For 16 crystals of space group R-3m, the densities of states near the Fermi level were calculated with PBE using VASP. The results are given in the table. The mean atomic mass is not a calculated result but follows directly from the chemical formula.

```
crystal     DOS within 0.2 eV of the Fermi level (states/eV per atom)  mean atomic mass (u)
PdRu                                                            1.439                 103.7
RhRu3                                                           1.090                 101.5
NbMo                                                            0.897                  94.4
LiY3Hg2Pd2                                                      0.759                 111.0
LuTaS2                                                          0.694                 105.0
Nb5CN4                                                          0.485                  53.3
Al4CoAgRu2                                                      0.423                  59.6
Ti4NbN5                                                         0.413                  35.4
Hf2Nb3N5                                                        0.404                  70.6
Ti5CN4                                                          0.399                  30.7
HgPbTe2                                                         0.355                 165.7
HfNbN2                                                          0.343                  74.9
Li2MgZnAg4                                                      0.304                  66.9
Cd2SbBr                                                         0.282                 106.6
NaCu4Sb2                                                        0.257                  74.4
Mg2SbBr                                                         0.071                  62.6
```

Among the listed crystals, the density of states near the Fermi level is highest for PdRu (1.439 states/eV per atom) and lowest for Mg2SbBr (0.071 states/eV per atom). Sorting the crystals by mean atomic mass does not produce any clear ordering in density of states near the Fermi level. PdRu and LuTaS2 have nearly the same mean atomic mass (103.7 u and 105.0 u) but clearly different values of density of states near the Fermi level (1.439 states/eV per atom and 0.694 states/eV per atom).